Calculated maximum gap near the Fermi level and change in volume per atom of point defects in crystals that contain selenium

For 14 point defects in crystals that contain selenium, the table gives the maximum gap near the Fermi level and change in volume per atom as calculated with PBE+D3(BJ) in VASP.

| crystal | crystal structure | defect | max. gap near the Fermi level (eV) | change in volume (%) |
|---|---|---|---|---|
| Sb2Te2Se | R-3m | I-doped, cell of 35 atoms | 0.21 | 1.07 |
| SeS | P2 | 8.33% Sb | 0.58 | -1.40 |
| Ga2TeSe | Cm | I-doped, cell of 36 atoms | 0.80 | 0.21 |
| Pt3SnSe2S6 | P3m1 | Cl-doped, cell of 36 atoms | 0.24 | 0.76 |
| WMoSeS3 | P3m1 | P-doped, cell of 24 atoms | 0.63 | -1.45 |
| MoSeS | P-6m2 | 12.5% P | 0.43 | -1.19 |
| WTeSe | P-6m2 | Nb-doped, cell of 24 atoms | 0.45 | 1.05 |
| BiSb3Te4Se2 | R3m | 11.1% Mg | 0.38 | -1.37 |
| MoSe2 | P6_3/mmc | Cl-doped, cell of 24 atoms | 0.57 | -0.99 |
| InSe | R3m | Zn-doped, cell of 28 atoms | 0.20 | -1.81 |
| Sb4Se3S3 | P2_1/m | 12.5% Cd | 0.72 | -2.23 |
| ZrSnSeS3 | P3m1 | Cl-doped, cell of 24 atoms | 0.65 | 0.84 |
| Ga4Te2SeS | P3m1 | Si-doped, cell of 32 atoms | 0.38 | -0.40 |
| Sn3Se5S | P3m1 | I-doped, cell of 36 atoms | 0.38 | 2.70 |

For maximum gap near the Fermi level, the values run between 0.20 eV for Zn-doped InSe and 0.80 eV for I-doped Ga2TeSe. Across the table, maximum gap near the Fermi level and change in volume per atom vary without a clear pattern between them.